## Computed median optical transition energy and extinction coefficient at 193 nm of crystals with the cubic perovskite structure

We ran r2SCAN (shifted to the evGW0@r2SCAN gap) calculations in VASP on 9 crystals with the cubic perovskite structure, and the table shows the resulting median optical transition energy and extinction coefficient at 193 nm.

\begin{tabular}{lrr}
\hline
crystal & median optical transition energy (eV) & extinction coefficient at 193 nm \\
\hline
PbZrO3 & 6.6 & 1.7 \\
HfPbO3 & 7.0 & 1.6 \\
PbTiO3 & 7.3 & 1.4 \\
SnPbO3 & 7.7 & 1.6 \\
YAlO3 & 11.1 & 0.0 \\
NaCdF3 & 16.3 & 0.0 \\
CsCdF3 & 16.8 & 0.0 \\
KCdF3 & 18.1 & 0.0 \\
RbCdF3 & 18.6 & 0.0 \\
\hline
\end{tabular}

RbCdF3 shows the highest median optical transition energy in this set, 18.6 eV, and PbZrO3 the lowest, 6.6 eV. There is a general tendency for the extinction coefficient at 193 nm to be lower in crystals whose median optical transition energy is higher, with some exceptions. One exception to this is SnPbO3, which has a higher median optical transition energy than PbTiO3 (7.7 eV against 7.3 eV), yet its extinction coefficient at 193 nm of 1.6 is higher than the 1.4 of PbTiO3. No steady trend appears in the series NaCdF3 16.3 eV, KCdF3 18.1 eV, RbCdF3 18.6 eV, CsCdF3 16.8 eV: as one element is exchanged for the next one down its group, the median optical transition energy changes direction along the way. If we separate out the 4 crystals that contain cadmium, their mean median optical transition energy is 17.5 eV, against 7.9 eV for the remainder of the table.